The table below lists 9 crystals that contain germanium with their formation energy and mean nearest-neighbour distance. All of these values come from PBE calculations run in the unnamed code.

\begin{tabular}{lrr}
\hline
crystal & formation energy (eV/atom) & mean nearest-neighbour distance (Å) \\
\hline
NiRuGe2 (P2\_1) & -0.264 & 2.4450 \\
GaAuGeTeSe3 (P1) & -0.278 & 2.4969 \\
Co3RuSi3Ge (R3) & -0.472 & 2.3463 \\
Pt4Si3Ge (Pm) & -0.612 & 2.4449 \\
SiGeN2O (P2\_1) & -1.050 & 1.7072 \\
GeSnO4 (Imm2) & -1.555 & 1.9513 \\
Si3GeSn4O16 (Imm2) & -1.864 & 1.8692 \\
Si2GeSnO8 (Pm) & -1.991 & 1.8505 \\
Zr3GeO8 (C222) & -2.901 & 1.9991 \\
\hline
\end{tabular}

In general, a higher formation energy comes with a larger mean nearest-neighbour distance in this table, with some exceptions. One pair that breaks the pattern is SiGeN2O and Zr3GeO8. The formation energy of SiGeN2O is -1.050 eV/atom and that of Zr3GeO8 is -2.901 eV/atom, yet the mean nearest-neighbour distance of SiGeN2O, 1.7072 Å, is smaller than the 1.9991 Å of Zr3GeO8. If you scan the mean nearest-neighbour distance column, the top value belongs to GaAuGeTeSe3 with 2.4969 Å and the bottom value to SiGeN2O with 1.7072 Å.